## Table of defect formation energy and outward shift of the neighbours for germanium vacancies in crystals that contain germanium

In the table, 12 germanium vacancies in crystals that contain germanium are listed together with their defect formation energy and outward shift of the neighbours, obtained from PBEsol calculations performed in GPAW.

| crystal | crystal structure | defect | defect formation energy (eV) | mean outward shift of neighbours (Å) |
|---|---|---|---|---|
| CaBe2Ge2 | P4/nmm | Ge vacancy (5-fold site), cell of 29 atoms | 2.7 | 0.1 |
| SiGeO4 | Cmmm | Ge vacancy, cell of 23 atoms | 11.1 | 0.1 |
| GeSe | R3m | Ge vacancy, cell of 31 atoms | 0.7 | 0.0 |
| GeTe | rock salt | Ge vacancy, cell of 31 atoms | 0.6 | 0.0 |
| Nb2Mo2Si5Ge3 | Amm2 | Ge vacancy (site 3 of 3), cell of 35 atoms | 3.1 | 0.0 |
| Ba3Ge4 | Cmmm | Ge vacancy (site 1 of 4), cell of 27 atoms | 0.2 | -0.2 |
| Si5Ge | Imm2 | Ge vacancy, cell of 29 atoms | 3.5 | -0.3 |
| SiGe3 | P-4m2 | Ge vacancy (next to 4 Ge), cell of 31 atoms | 2.6 | -0.3 |
| SiGe | C2/m | Ge vacancy (next to 2 Ge and 2 Si), cell of 31 atoms | 3.0 | -0.4 |
| Si4Ge7Sn | P3m1 | Ge vacancy (site 2 of 7), cell of 35 atoms | 0.7 | -0.4 |
| Si4Ge5Sn | I-4 | Ge vacancy (next to 4 Si), cell of 39 atoms | 3.4 | -0.5 |
| SiGe2 | C2/m | Ge vacancy (site 3 of 4), cell of 35 atoms | 2.6 | -0.6 |

No clear relation between defect formation energy and outward shift of the neighbours is apparent in this table. Of the crystals listed, the Ge vacancy in SiGeO4 has the highest defect formation energy, 11.1 eV, and the Ge vacancy in Ba3Ge4 has the lowest defect formation energy, 0.2 eV.